Maximum zone-centre phonon frequency without LO shift and mean nearest-neighbour distance calculated for crystals of two elements

Using SIESTA with RPBE, we calculated the maximum zone-centre phonon frequency without LO shift and mean nearest-neighbour distance of 10 crystals of two elements. The table summarizes the values. The mean atomic mass is taken from the formula of each crystal and was not calculated.

```
crystal   structure  mean atomic mass (u)  max. phonon at Γ, no LO shift (cm⁻¹)  mean nearest-neighbour distance (Å)
PdPt3    Cu3Au type                 172.9                                   198                                2.815
Al2Re     CdI2 type                  80.1                                   382                                2.660
Ag2O          Pn-3m                  77.2                                   490                                2.121
LaAl4        I4/mmm                  49.4                                   367                                2.771
NbAl2        P6/mmm                  49.0                                   376                                2.681
GaN        wurtzite                  41.9                                   640                                1.990
ZrO2       P4_2/nmc                  41.1                                   613                                2.087
CoSi2      fluorite                  38.4                                   321                                2.338
NiSi2      fluorite                  38.3                                   309                                2.378
ScB2         P6/mmm                  22.2                                   751                                2.063
```

In most cases, a higher maximum zone-centre phonon frequency without LO shift goes together with a smaller mean nearest-neighbour distance. One exception: Al2Re has a higher maximum zone-centre phonon frequency without LO shift than CoSi2 (382 cm⁻¹ against 321 cm⁻¹), while the mean nearest-neighbour distance of Al2Re is larger (2.660 Å against 2.338 Å). Of the crystals in the table, ScB2 has the highest maximum zone-centre phonon frequency without LO shift, at 751 cm⁻¹, and PdPt3 has the lowest, at 198 cm⁻¹.